### Results for densities of states near the Fermi level of crystals that contain bismuth

The densities of states near the Fermi level of 11 crystals that contain bismuth have been calculated with PBEsol, using GPAW 26.7.0. The results are collected in the following table. The structures used here had been relaxed beforehand with PBE. The mean atomic mass is included for reference and follows from the formula rather than from the calculations.

```
crystal             mean atomic mass (u)  DOS within 0.2 eV of the Fermi level (states/eV per atom)
Sr2TaBiO6 (P4/mmm)                 66.12                                                      0.095
Ba2NbBiO6 (P4/mmm)                 67.25                                                      0.120
Mg2BiBr (R-3m)                     84.37                                                      0.138
Ga2BiP (R3m)                       94.85                                                      0.168
SrCaHfBiO6 (F-43m)                 61.12                                                      0.217
CaBiI (Fmmm)                      125.32                                                      0.295
SrHgBi (P6_3/mmc)                 165.73                                                      0.470
GaAuBi2 (P3m1)                    171.16                                                      0.496
SnBi (NiAs type)                  163.84                                                      0.538
NbMnBi2 (P-3m1)                   141.45                                                      0.551
SnBi (Cmce)                       163.84                                                      0.557
```

The lowest density of states near the Fermi level was calculated for Sr2TaBiO6 and the highest for SnBi (Cmce), with values of 0.095 states/eV per atom and 0.557 states/eV per atom respectively. A tendency is seen for the mean atomic mass to rise with the density of states near the Fermi level: a higher density of states near the Fermi level mostly goes with a higher mean atomic mass. Against the trend, a higher density of states near the Fermi level is found for NbMnBi2 than for SrHgBi (0.551 states/eV per atom and 0.470 states/eV per atom), whereas the mean atomic mass of NbMnBi2 is lower: 141.45 u, compared with 165.73 u.